## Band gap, effective hole mass, formation energy and mean nearest-neighbour distance for crystals that contain oxygen

Calculations with LDA in VASP supplied the band gap, effective hole mass, formation energy and mean nearest-neighbour distance shown here for 9 crystals that contain oxygen.

\begin{tabular}{lrrrrr}
\hline
crystal & structure & band gap (eV) & hole mass (mₑ) & formation energy (eV/atom) & mean nearest-neighbour distance (Å) \\
\hline
ScTaSi2O8 & I-4m2 & 3.7 & 2.41 & -3.38 & 1.694 \\
YTaSi2O8 & I-4m2 & 3.5 & 2.38 & -3.39 & 1.712 \\
VGaO4 & Cmcm & 3.1 & 1.69 & -2.46 & 1.741 \\
Mn2SiO4 & I-42m & 0.8 & 1.98 & -2.00 & 1.745 \\
Li2NbVO6 & R-3 & 1.4 & 1.86 & -2.75 & 1.884 \\
Li7TaO6 & R3 & 4.5 & 1.12 & -2.52 & 1.886 \\
MgGe2O4 & Imma & 1.1 & 0.72 & -2.14 & 1.915 \\
SnTeO4 & Cmmm & 0.6 & 0.61 & -1.58 & 2.081 \\
LaScO3 & P3m1 & 3.5 & 2.09 & -3.73 & 2.165 \\
\hline
\end{tabular}

ScTaSi2O8 has the largest effective hole mass in the table, at 2.41 mₑ, and SnTeO4 the smallest, at 0.61 mₑ. As a rule, though not always, the entries with a higher formation energy show a smaller effective hole mass. Mn2SiO4 and Li7TaO6 run against this tendency: Mn2SiO4 has the higher formation energy of the two (−2.00 eV/atom against −2.52 eV/atom), yet its effective hole mass is larger (1.98 mₑ against 1.12 mₑ). Crystals that contain silicon, 3 in all, reach a mean effective hole mass of 2.26 mₑ. The remaining ones come to 1.35 mₑ.

With LDA, calculated band gaps usually come out smaller than measured values.